**Comparison of single layers by mean nearest-neighbour distance and ionisation energy**

All values below come from PBEsol calculations in Quantum ESPRESSO 7.5 and give the mean nearest-neighbour distance and ionisation energy of 9 single layers.

```json
[
  {"crystal": "SnCl2", "mean nearest-neighbour distance (Å)": 2.85, "ionisation energy (eV)": 6.611},
  {"crystal": "NaAlI4", "mean nearest-neighbour distance (Å)": 2.80, "ionisation energy (eV)": 5.882},
  {"crystal": "PbIF", "mean nearest-neighbour distance (Å)": 2.80, "ionisation energy (eV)": 6.531},
  {"crystal": "WMoTe4", "mean nearest-neighbour distance (Å)": 2.71, "ionisation energy (eV)": 4.795},
  {"crystal": "Hf4Se3S5", "mean nearest-neighbour distance (Å)": 2.56, "ionisation energy (eV)": 5.897},
  {"crystal": "HfSn3S8", "mean nearest-neighbour distance (Å)": 2.56, "ionisation energy (eV)": 6.758},
  {"crystal": "Pt2SnTe4S2", "mean nearest-neighbour distance (Å)": 2.54, "ionisation energy (eV)": 5.334},
  {"crystal": "ZnCdCl4", "mean nearest-neighbour distance (Å)": 2.49, "ionisation energy (eV)": 7.761},
  {"crystal": "B3PN2", "mean nearest-neighbour distance (Å)": 1.54, "ionisation energy (eV)": 4.710}
]
```

The mean nearest-neighbour distance ranges from 1.54 Å for B3PN2 to 2.85 Å for SnCl2. Knowing the ionisation energy of a crystal here says little about its mean nearest-neighbour distance. The crystals WMoTe4 and B3PN2 have nearly the same ionisation energy, 4.795 eV and 4.710 eV, but clearly different mean nearest-neighbour distances, 2.71 Å and 1.54 Å.